For 13 crystals of space group R3, the lattice parameter a and density were calculated with SevenNet-l3i5+D3(BJ), using SevenNet, and are given in the following table. No calculation enters the mean atomic mass, which is given by the formula of each crystal.

```
crystal,a (Å),mean atomic mass (u),density (g/cm³)
AlGaIn2O6,5.24,42,6.49
LiNbSbHO6,4.88,32,5.39
ScAl5N6,5.52,22,3.34
Li2TaNbO6,5.16,38,5.96
LaSc2AlO6,5.45,35,5.05
ZrTiZn2O6,5.23,37,5.46
Y3SbO6,5.89,48,5.43
ScAlO3,5.08,24,3.96
La5YO9,6.72,62,6.51
KLiTa2O6,5.54,50,6.76
In3SbO6,5.67,56,6.92
ScAlIn2O6,5.30,40,5.80
BaSrLaRuO6,6.09,56,6.06
```

A larger lattice parameter a goes, as a rule, with a higher mean atomic mass. An exception is ScAl5N6 compared with Li2TaNbO6. Although ScAl5N6 has the larger lattice parameter a, 5.52 Å against 5.16 Å, its mean atomic mass of 22 u is lower than the 38 u of Li2TaNbO6. Of the crystals listed, 3 contain lanthanum. Their mean lattice parameter a is 6.09 Å, while that of the others is 5.35 Å. The lattice parameter a hardly distinguishes ScAl5N6 from KLiTa2O6 (5.52 Å against 5.54 Å). The mean atomic mass, however, is 22 u for ScAl5N6 and 50 u for KLiTa2O6. Of all crystals listed, La5YO9 has the largest lattice parameter a (6.72 Å) and LiNbSbHO6 the smallest (4.88 Å).